**Computed gap between filled and empty levels and defect formation energy for point defects in crystals that contain zinc**

Here we report calculated gap between filled and empty levels and defect formation energy for 9 point defects in crystals that contain zinc. All values come from PBE calculations run in CP2K 2026.2.

```
crystal     crystal structure                                                                    defect  gap between filled and empty levels (eV)  defect formation energy (eV)
Zn4Te2SeS                  Cm                                          O interstitial, cell of 33 atoms                                     0.935                        -0.023
ZnO                       R3m  Li interstitial, +1% biaxial strain in the (111) plane, cell of 33 atoms                                     0.000                        -0.448
Mg2Zn3S5                  R3m                                 S vacancy (site 5 of 5), cell of 29 atoms                                     1.833                         3.742
Mg3ZnS4                 Pm-3m                                S vacancy (next to 6 Mg), cell of 31 atoms                                     0.000                         3.657
Mg2ZnS3                  Immm                                              Mg vacancy, cell of 29 atoms                                     0.000                         4.855
ZnS                       R3m                                Zn vacancy (site 5 of 5), cell of 29 atoms                                     0.000                         4.094
Zn3Cd2SeS4                R3m                                         Se interstitial, cell of 41 atoms                                     0.671                         1.947
ZnCdSeS                  Pmm2                                               S vacancy, cell of 31 atoms                                     1.402                         2.690
ZnGa2Te4                  I-4                                Ga vacancy (site 2 of 2), cell of 34 atoms                                     0.241                         2.110
```

Comparing the defect formation energy with the gap between filled and empty levels, no clear trend emerges across these crystals. Averaged over the 3 crystals that contain selenium, the gap between filled and empty levels is 1.003 eV. For the remaining crystals it is 0.346 eV. The energies below are for neutral defects, where atoms are exchanged with the pure elements.